Calculated outward shift of the neighbours, defect formation energy, maximum shift of a host atom and gap between filled and empty levels of point defects in crystals that contain selenium

For 11 point defects in crystals that contain selenium I calculated the outward shift of the neighbours, defect formation energy, maximum shift of a host atom and gap between filled and empty levels with PBEsol, using VASP, and the following table sets out the results.

| crystal | crystal structure | defect | mean outward shift of neighbours (Å) | defect formation energy (eV) | max. shift of a host atom (Å) | gap between filled and empty levels (eV) |
|---|---|---|---|---|---|---|
| SeS | C2 | Se-on-S antisite (site 2 of 2), cell of 24 atoms | 0.04 | -0.2 | 0.058 | 1.01 |
| NaAgSe | P4/nmm | Ag-on-Na antisite, cell of 24 atoms | -0.05 | 1.5 | 0.101 | 0.00 |
| VCu3Se4 | P-43m | Cu vacancy, cell of 31 atoms | -0.11 | 1.1 | 0.110 | 0.00 |
| NaSbTeSe | R3m | Sb-on-Na antisite, cell of 28 atoms | -0.13 | 2.3 | 0.174 | 0.00 |
| SnPbSe2 | P4/mmm | Se vacancy (next to 2 Pb and 4 Sn), cell of 31 atoms | -0.09 | 2.1 | 0.210 | 0.00 |
| Cd4TeSeS2 | R3m | Cd vacancy (next to 1 S and 3 Se), cell of 31 atoms | -0.21 | 3.0 | 0.217 | 0.00 |
| BiSb3Se6 | – | Se vacancy (site 4 of 6), sheet, cell of 19 atoms | -0.13 | 1.9 | 0.259 | 0.00 |
| ZnCd3Te3Se | R3m | Te-on-Zn antisite, cell of 32 atoms | 0.24 | 2.2 | 0.390 | 0.00 |
| Al4TeSeS2 | – | S vacancy (site 2 of 2), sheet, cell of 31 atoms | -0.28 | 3.0 | 0.538 | 1.11 |
| Na2Li2TeSe | R3m | Te vacancy, cell of 23 atoms | -0.07 | 3.0 | 0.591 | 0.52 |
| Zn2TeSe | P3m1 | Zn-on-Te antisite, cell of 36 atoms | -0.14 | 3.1 | 0.724 | 0.30 |

Broadly, I see defect formation energy and maximum shift of a host atom rising and falling together here, in the sense that a higher defect formation energy tends to come with a larger maximum shift of a host atom. Not every pair fits. For the Sb-on-Na antisite in NaSbTeSe and the Se vacancy in BiSb3Se6 the defect formation energy is 2.3 eV and 1.9 eV, the maximum shift of a host atom 0.174 Å and 0.259 Å, so the Sb-on-Na antisite in NaSbTeSe has the smaller maximum shift of a host atom in spite of its higher defect formation energy. Every defect considered is neutral, and I measure its energy against the pure elements as the source and sink of atoms.